### Crystals with the hcp structure: calculated volume per atom and density

This table covers 9 crystals with the hcp structure. The columns give volume per atom and density, calculated with LDA using the unnamed plane-wave code.

```
crystal  volume per atom (Å³)  density (g/cm³)
Li                       19.0             0.61
Al                       15.9             2.81
Y                        30.1             4.91
Ti                       16.1             4.93
Fe                        9.6             9.70
Bi                       29.4            11.81
Rh                       13.3            12.83
Hf                       20.8            14.24
W                        15.7            19.39
```

In these data, the density does not follow the volume per atom in any clear way. We obtain density from two quantities. One is the mean atomic mass in u. The other is the volume per atom in Å³. Their ratio, times 1.6605, gives the density in g/cm³. Y has the largest volume per atom in the table, at 30.1 Å³. Fe has the smallest, at 9.6 Å³.